## Work function, mean nearest-neighbour distance and surface energy of films with (100) faces

For 11 films with (100) faces, the table gives the work function, mean nearest-neighbour distance and surface energy as LDA calculations in SIESTA 5.4.2 yield them.

```
crystal	crystal structure	film	work function (eV)	mean nearest-neighbour distance (Å)	surface energy (J/m²)
NiGe(100)	Pnma	5.3 Å	4.6	2.315	2.136
InBi(100)	P4/nmm	4.9 Å	4.1	3.148	0.504
VO2(100)	rutile	9.1 Å	5.8	1.820	1.177
FeNi(100)	Pmmn	5.0 Å	4.1	2.356	3.373
TiMo(100)	Cmmm	4.8 Å	3.2	2.533	2.994
NbNi3(100)	Pmmn	6.3 Å	4.6	2.460	2.863
WO2(100)	rutile	4.9 Å	6.3	1.927	2.480
InNiAg(100)	I4mm	4.7 Å	4.3	2.579	1.731
WP(100)	Pnma	11.4 Å	5.0	2.432	2.774
BaNiAgP2(100)	I-4m2	8.2 Å	3.7	2.450	0.908
OsSb2(100)	Pnnm	11.9 Å	4.6	2.585	2.265
```

Knowing the surface energy of a crystal here tells little about its mean nearest-neighbour distance. Of all entries, FeNi(100) shows the highest surface energy (3.373 J/m²), while InBi(100) shows the lowest (0.504 J/m²).